**Data for crystals of space group P-6m2: minimum optical phonon frequency, formation energy and lattice parameter a**

The table below lists the minimum optical phonon frequency, formation energy and lattice parameter a of 13 crystals of space group P-6m2, as I calculated them with rev-vdW-DF2 in VASP 6.6.1.

| crystal | min. optical phonon at Γ (cm⁻¹) | formation energy (eV/atom) | a (Å) |
|---|---|---|---|
| VWS4 | 31.82 | −1.0060 | 3.17 |
| WMo3S8 | 21.08 | −1.0217 | 3.17 |
| TaCrS4 | 28.01 | −0.9588 | 3.19 |
| SiSnC2 | −187.06 | 1.0688 | 3.39 |
| MoTeSe | 26.49 | −0.4415 | 3.42 |
| GeSnC2 | −192.98 | 1.1868 | 3.44 |
| ZrMoSe4 | 20.21 | −0.8784 | 3.49 |
| GePbC2 | −275.43 | 1.6237 | 3.53 |
| ReWTe4 | 23.38 | 0.0902 | 3.59 |
| TaWTe4 | 22.38 | −0.1629 | 3.62 |
| BSb | −167.27 | 0.8770 | 3.74 |
| Al2TeSe | 20.63 | −0.5262 | 3.93 |
| KSn2AsBr2 | 46.58 | −0.8688 | 4.21 |

No crystal here has a minimum optical phonon frequency above that of KSn2AsBr2 (46.58 cm⁻¹) or below that of GePbC2 (−275.43 cm⁻¹). As a rule, the formation energy falls as the minimum optical phonon frequency rises in this table, though not in every case. The tendency does not hold for ReWTe4 and ZrMoSe4. The minimum optical phonon frequency of ReWTe4 is higher (23.38 cm⁻¹ against 20.21 cm⁻¹), but its formation energy (0.0902 eV/atom) is higher than that of ZrMoSe4 (−0.8784 eV/atom). The same break occurs between KSn2AsBr2 and WMo3S8, too. In my data KSn2AsBr2 has a minimum optical phonon frequency of 46.58 cm⁻¹ and WMo3S8 one of 21.08 cm⁻¹, so the minimum optical phonon frequency of KSn2AsBr2 is higher. Even so, the formation energy of KSn2AsBr2 comes out at −0.8688 eV/atom, which is higher than the −1.0217 eV/atom of WMo3S8. For the crystals that contain carbon, 3 in all, the minimum optical phonon frequency averages −218.49 cm⁻¹, while the others average 7.33 cm⁻¹.

Where the table gives a phonon frequency below zero, the frequency is in fact imaginary. I take this to mean that the structure is not stable in this form.